We computed density and mean nearest-neighbour distance with RPBE in SIESTA for 9 crystals that contain indium, and the table gives the results. Unlike the other columns, the mean atomic mass needs no calculation, since the formula fixes it.

| crystal | structure | density (g/cm³) | mean atomic mass (u) | mean nearest-neighbour distance (Å) |
|---|---|---|---|---|
| Ba3InCdSb4 | Cm | 5.5 | 125.1 | 3.2144 |
| InS | rock salt | 5.0 | 73.4 | 2.8973 |
| GaIn2Sb3 | P3m1 | 5.1 | 110.8 | 2.8274 |
| AlInSbAs | Pmm2 | 4.6 | 84.6 | 2.6500 |
| AlInSbP | Pmm2 | 4.2 | 73.6 | 2.5774 |
| Zn3InAs2P | P-6m2 | 5.1 | 70.3 | 2.5551 |
| InN | rock salt | 7.9 | 64.4 | 2.3864 |
| AlInSbN | Pmm2 | 5.2 | 69.4 | 2.2293 |
| AlIn2N3 | Cmc2_1 | 5.7 | 49.8 | 2.0150 |

On the whole, the mean nearest-neighbour distance follows the mean atomic mass: a crystal with a higher mean atomic mass usually has a larger mean nearest-neighbour distance. Look at AlInSbAs and InS to see that the rule is not strict: AlInSbAs has a higher mean atomic mass (84.6 u against 73.4 u), but a smaller mean nearest-neighbour distance (2.6500 Å against 2.8973 Å). For the mean nearest-neighbour distance, the extremes are Ba3InCdSb4 (3.2144 Å) and AlIn2N3 (2.0150 Å).